### Table of volume per atom and bulk modulus for crystals of four elements

Below are calculated values of volume per atom and bulk modulus for 16 crystals of four elements. The calculations used r2SCAN+rVV10 in VASP. The mean atomic mass is given for reference. It follows from the formula alone.

| crystal | structure | volume per atom (Å³) | mean atomic mass (u) | bulk modulus (GPa) |
|---|---|---|---|---|
| Sc2GaInN4 | Cmmm | 11.263 | 41 | 204.6 |
| SrTi2PbO6 | Fm-3m | 12.023 | 49 | 194.5 |
| BaSrTi2O6 | Fm-3m | 12.300 | 42 | 188.8 |
| BaGaO2F | P4/mmm | 12.780 | 52 | 147.1 |
| Ba2NiMoO6 | Fm-3m | 12.902 | 53 | 151.0 |
| Ba2ZrPbO6 | I4/m | 15.120 | 67 | 145.9 |
| In4AsPN2 | P-42m | 20.608 | 74 | 92.4 |
| WMoTe2S2 | P-6m2 | 21.567 | 100 | 49.7 |
| WSnSe2S2 | P3m1 | 21.925 | 87 | 42.2 |
| PtSnSe2S2 | P3m1 | 22.374 | 89 | 41.3 |
| AlGa2SbP2 | P3m1 | 22.802 | 58 | 75.5 |
| HfSnSe2S2 | P2/m | 24.397 | 87 | 33.8 |
| MgCdHgS3 | P3m1 | 24.424 | 72 | 61.7 |
| Hf4TeSe6S | P3m1 | 25.839 | 112 | 32.5 |
| MgCdHgSe3 | P3m1 | 27.901 | 96 | 52.2 |
| MgCdHgTe3 | P3m1 | 34.362 | 120 | 41.3 |

The bulk modulus is highest for Sc2GaInN4, with 204.6 GPa. It is lowest for Hf4TeSe6S, with 32.5 GPa. Where the mean atomic mass is higher, the bulk modulus is mostly lower. WMoTe2S2 and HfSnSe2S2 do not fit the tendency. The mean atomic mass is 100 u for WMoTe2S2 and 87 u for HfSnSe2S2. The bulk modulus is 49.7 GPa for WMoTe2S2 and 33.8 GPa for HfSnSe2S2, so the bulk modulus of WMoTe2S2 is higher. Along MgCdHgS3 61.7 GPa, MgCdHgSe3 52.2 GPa, MgCdHgTe3 41.3 GPa, only one element changes, each time to the next one down its group. The bulk modulus drops with each step. The calculations say nothing about whether these crystals can be made. Some have only been computed.